The table that follows gathers 8 films that contain silicon together with their mean nearest-neighbour distance, band gap and surface energy. The values are not measured but calculated, with r2SCAN+D4 as implemented in the unnamed code.

| crystal | crystal structure | film | mean nearest-neighbour distance (Å) | band gap (eV) | surface energy (J/m²) |
|---|---|---|---|---|---|
| SiO2(101) | P4_12_12 | 8.2 Å | 1.622 | 6.28 | 1.27 |
| ThSiO4(110) | I4_1/amd | 10.1 Å | 1.752 | 4.74 | 1.39 |
| Al2Ga2SiO8(001) | C2/m | 14.9 Å | 1.773 | 2.42 | 1.93 |
| Si3N4(0001) | P6_3/m | 4.4 Å | 1.659 | 1.69 | 3.36 |
| Cu2SiS3(110) | Cmc2_1 | 5.4 Å | 2.141 | 0.95 | 0.55 |
| CdSiBi2(110) | I-42d | 11.5 Å | 2.717 | 0.27 | 0.45 |
| Sr3SiO(001) | Pnma | 3.5 Å | 2.573 | 0.26 | 0.76 |
| SrSi2(001) | P4_332 | 8.1 Å | 2.594 | 0.00 | 1.02 |

A higher surface energy goes, in most cases, with a smaller mean nearest-neighbour distance. I note an exception in Al2Ga2SiO8(001) and SiO2(101). Although Al2Ga2SiO8(001) has a higher surface energy (1.93 J/m²) than SiO2(101) (1.27 J/m²), its mean nearest-neighbour distance of 1.773 Å is larger than the 1.622 Å found for SiO2(101). A further exception concerns SrSi2(001) and Cu2SiS3(110): SrSi2(001) has the higher surface energy (1.02 J/m² against 0.55 J/m²), yet its mean nearest-neighbour distance of 2.594 Å is larger than the 2.141 Å of Cu2SiS3(110). The highest surface energy in the table belongs to Si3N4(0001) and the lowest to CdSiBi2(110).